### Calculated band gap, electron affinity and ionisation energy of films that contain magnesium

The table that follows reports the band gap, electron affinity and ionisation energy of 11 films that contain magnesium, each calculated with SCAN in VASP. The calculations start from structures that had already been relaxed with PBEsol.

```
crystal	crystal structure	film	band gap (eV)	electron affinity (eV)	ionisation energy (eV)
MgCdS2(11-20)	P3m1	8.2 Å	3.00	3.7	6.66
MgZn2Te3(11-20)	P3m1	8.7 Å	2.42	3.2	5.62
Mg2SeS(010)	Pmmn	5.3 Å	3.03	2.5	5.53
MgO(001)	rock salt	8.4 Å	4.17	1.3	5.50
Mg2OsH6(111)	Fm-3m	15.3 Å	3.70	1.6	5.33
Mg4ZnO5(100)	C2/m	4.3 Å	0.76	3.8	4.52
Mg2Si(110)	antifluorite	11.2 Å	0.54	3.6	4.09
CaMg2Bi2(0001)	P-3m1	22.8 Å	0.81	3.0	3.82
LiMgN(101)	–	12 Å, Li at the surface	1.56	1.8	3.33
Mg2Ge(111)	antifluorite	18.4 Å	0.60	2.7	3.31
Li3Mg4AgN4(101)	–	12 Å, Ag at the surface	0.28	2.9	3.18
```

The band gap ranges from 0.28 eV for Li3Mg4AgN4(101) up to 4.17 eV for MgO(001). Crystals with a larger band gap tend to have a higher ionisation energy as well. Compare MgO(001) with MgCdS2(11-20). The band gap is larger for MgO(001) (4.17 eV against 3.00 eV), but the ionisation energy of MgO(001) is lower (5.50 eV against 6.66 eV).